## Calculated degree of spin polarisation near the Fermi level and volume per atom of crystals that contain manganese

Listed below are the degree of spin polarisation near the Fermi level and volume per atom of 20 crystals that contain manganese. All values are calculated, with PBEsol as the method and Quantum ESPRESSO 7.5 as the program.

```
crystal      structure  degree of spin polarisation (%)  volume per atom (Å³)
MnPt2Sb        Heusler                               14                  16.5
MnBe2Co        Heusler                               29                   9.0
MnO          rock salt                               32                  10.2
Mn3Fe4Co          C2/m                               46                  10.8
MnCoGe        P6_3/mmc                               11                  11.7
Mn3Co3Ni2N2       P4mm                               32                  10.1
RbMnTe2          I-4m2                              100                  33.3
MnCr3S4           P2/m                               11                  13.4
MnRh2Ge        Heusler                               10                  13.5
MnPtBi        P4_2/mmc                               16                  21.6
SrMnCO2         P4/mmm                                3                  11.3
Ti2MnCoSb2         R3m                               74                  17.1
Mn3SnN           Pm-3m                               25                  11.1
Mn3In2Ru3C2       P4mm                               25                  12.7
Mn2NiO3          P-3m1                               31                   9.8
LaMn2Ge2        I4/mmm                               23                  17.5
MnFeNi5Ru         Pmm2                                3                  11.0
MnFe3Co2         P-3m1                               37                  11.0
MnFe2Co2          Fmmm                                9                  10.9
MnB           I4_1/amd                               21                   8.0
```

The largest volume per atom in the table belongs to RbMnTe2 (33.3 Å³), the smallest to MnB (8.0 Å³). The values of degree of spin polarisation near the Fermi level and volume per atom do not appear to be related in any systematic way here.